Computed maximum atomic spin moment and maximum gap near the Fermi level of point defects in crystals that contain magnesium

VASP 6.6.1 calculations with HSE06 give the maximum atomic spin moment and maximum gap near the Fermi level of the 12 point defects in crystals that contain magnesium listed here. The calculations use structures previously relaxed with PBEsol.

| crystal | crystal structure | defect | max. spin moment of an atom (μB) | max. gap near the Fermi level (eV) |
|---|---|---|---|---|
| MgO | wurtzite | Fe-doped, cell of 36 atoms | 3.60 | 2.352 |
| Mg2C | antifluorite | Co-doped, cell of 48 atoms | 2.44 | 1.229 |
| Mg3CdS4 | R3m | Cu-doped, −1.5% biaxial strain in the (111) plane, cell of 32 atoms | 0.54 | 2.561 |
| Mg2Zn3O5 | R3m | Mg vacancy (site 1 of 2), cell of 29 atoms | 0.51 | 2.326 |
| MgCo2S4 | spinel | I-doped, cell of 28 atoms | 0.49 | 0.447 |
| Mg2ZnO3 | P-3m1 | Ag-doped, cell of 24 atoms | 0.41 | 2.617 |
| Mg4HfN4 | P-43m | C-doped, cell of 36 atoms | 0.34 | 1.681 |
| MgZnS2 | P-4m2 | Zn vacancy, +1.5% biaxial strain in the (001) plane, cell of 31 atoms | 0.26 | 3.163 |
| MgZnO2 | R-3m | Zn vacancy, −3% biaxial strain in the (0001) plane, cell of 27 atoms | 0.17 | 4.559 |
| MgSe | wurtzite | Cu interstitial, cell of 37 atoms | 0.13 | 2.581 |
| MgSnAs2 | I-42d | As vacancy, cell of 31 atoms | 0.10 | 0.571 |
| Mg3As2 | P4_2/nmc | As vacancy (site 1 of 3), cell of 39 atoms | 0.03 | 0.538 |

Among these crystals, the Zn vacancy in MgZnO2 shows the largest maximum gap near the Fermi level and I-doped MgCo2S4 the smallest, with 4.559 eV and 0.447 eV. Maximum gap near the Fermi level and maximum atomic spin moment show no clear relation in this table. The mean maximum gap near the Fermi level is 3.166 eV for the 4 crystals that contain zinc and 1.495 eV for all others.